The table below lists the effective electron mass and effective hole mass of 19 crystals of two elements, as calculated with r2SCAN in VASP. The values of mean atomic mass were taken from the formulas and are not outputs of the calculations.

```
crystal	structure	mean atomic mass (u)	electron mass (mₑ)	hole mass (mₑ)
Sc2O3	C2/m	28	2.568	2.47
ZrO2	C2/m	41	2.279	4.10
Ba3P4	Fdd2	77	0.750	0.86
Hf3N4	I-43d	84	0.557	1.28
Lu2O3	R-3c	80	0.406	1.42
ZrC	P6_3mc	52	0.399	1.14
MgO	P4_2/mnm	20	0.377	2.00
AlN	zinc blende	20	0.373	0.69
Au3N	ReO3 type	151	0.326	0.20
AlP	zinc blende	29	0.321	0.37
InI	CsCl type	121	0.295	0.28
Bi2O3	P-3m1	93	0.293	1.02
CsAu	CsCl type	165	0.263	0.21
Si5Sn3	Pm	62	0.199	0.14
ZnS	P3m1	49	0.198	0.42
InF	rock salt	67	0.191	0.27
In2Se3	P6_1	93	0.160	1.11
ZnTe	P6_422	96	0.085	0.20
Cd3P2	Ia-3	80	0.045	0.12
```

A tendency is apparent: where the effective hole mass is larger, the effective electron mass is usually larger as well. The tendency is not followed by In2Se3 and Au3N. Here In2Se3 has the larger effective hole mass, 1.11 mₑ compared with 0.20 mₑ, while its effective electron mass of 0.160 mₑ is smaller than the value of 0.326 mₑ for Au3N. The comparison of MgO with Ba3P4 also runs counter to the tendency, since MgO has a larger effective hole mass than Ba3P4, 2.00 mₑ against 0.86 mₑ, but its effective electron mass of 0.377 mₑ is smaller than the 0.750 mₑ found for Ba3P4.